# Formation energy and maximum atomic spin moment of crystals that contain chromium

The table below gathers 10 crystals that contain chromium and gives their formation energy and maximum atomic spin moment, all calculated with PBE in VASP.

| crystal | structure | formation energy (eV/atom) | max. spin moment of an atom (μB) |
|---|---|---|---|
| ScMnCr4 | P-3m1 | 0.19 | 2.75 |
| Cr2Mo4B | Fd-3m | 0.05 | 0.00 |
| TiCrS3 | R3c | −1.01 | 2.34 |
| Zr3CrN4 | R-3m | −1.41 | 2.14 |
| LaCrBC | P4_1 | −0.02 | 2.10 |
| Li2CrO3 | Cc | −2.04 | 1.99 |
| CrMo2C2 | P4/mbm | 0.20 | 0.00 |
| TiCrO3 | R3c | −2.45 | 2.35 |
| KCrP2S7 | C2 | −0.56 | 2.80 |
| VCrTe3 | R-3 | −0.24 | 3.16 |

Knowing the formation energy of a crystal here says little about its maximum atomic spin moment, as the two do not follow each other in any clear way.